**Table of surface energy and mean nearest-neighbour distance for films with (100) faces that contain oxygen**

We calculate the surface energy and mean nearest-neighbour distance of 12 films with (100) faces that contain oxygen with rigid-ion Morse in LAMMPS, and the table below gives the results.

| crystal | crystal structure | film | surface energy (J/m²) | mean nearest-neighbour distance (Å) |
|---|---|---|---|---|
| MgGeO3(100) | Pnma | 5.1 Å | 1.7 | 1.845 |
| Sr2ZrTiO6(100) | I4/m | 5.6 Å | 1.5 | 2.030 |
| SnO2(100) | Pbcn | 7.2 Å | 2.6 | 1.974 |
| TiO2(100) | P4_2/mnm | 6.9 Å | 1.8 | 1.864 |
| Al2O3(100) | C2/m | 11.4 Å | 1.7 | 1.746 |
| MgZn2O3(100) | Cmc2_1 | 4.9 Å | 1.3 | 1.928 |
| GeSnO4(100) | Pmn2_1 | 9.3 Å | 2.2 | 1.838 |
| Mg3Zn2O5(100) | C2/m | 17.5 Å | 2.8 | 2.032 |
| SiGeO4(100) | Pmn2_1 | 4.2 Å | 2.7 | 1.657 |
| MgZnO2(100) | Pmmn | 6.0 Å | 2.0 | 2.005 |
| TiGeO4(100) | Cmmm | 13.0 Å | 1.8 | 1.855 |
| ZrSiO4(100) | I-4m2 | 9.3 Å | 1.7 | 1.808 |

No clear tendency connects surface energy and mean nearest-neighbour distance in the table. The surface energy is highest for Mg3Zn2O5(100), at 2.8 J/m², and lowest for MgZn2O3(100), at 1.3 J/m².